Listed below are 10 crystals of space group P4/mmm with their effective electron mass and band gap, all calculated with PBEsol in GPAW. Calculated with PBEsol, band gaps tend to be smaller than measured ones.

| crystal | electron mass (mₑ) | band gap (eV) |
|---|---|---|
| Rb2SnPbI6 | 0.10 | 0.52 |
| Ba3TiSn2O9 | 0.25 | 1.56 |
| Cs3I2Br | 0.29 | 3.79 |
| Ca2HfSnO6 | 0.32 | 2.87 |
| KLaMg2O4 | 0.34 | 1.06 |
| NaSn2BiO6 | 0.37 | 1.78 |
| CaZrSeO2 | 0.43 | 1.82 |
| Ba3Hf2SnO9 | 0.44 | 2.75 |
| NaCuO | 0.54 | 0.39 |
| ScAl2BiO6 | 0.54 | 1.95 |

Comparing band gap with effective electron mass across the entries reveals no clear pattern. Mean effective electron mass: 0.30 mₑ for the 5 crystals that contain tin, 0.43 mₑ for the others.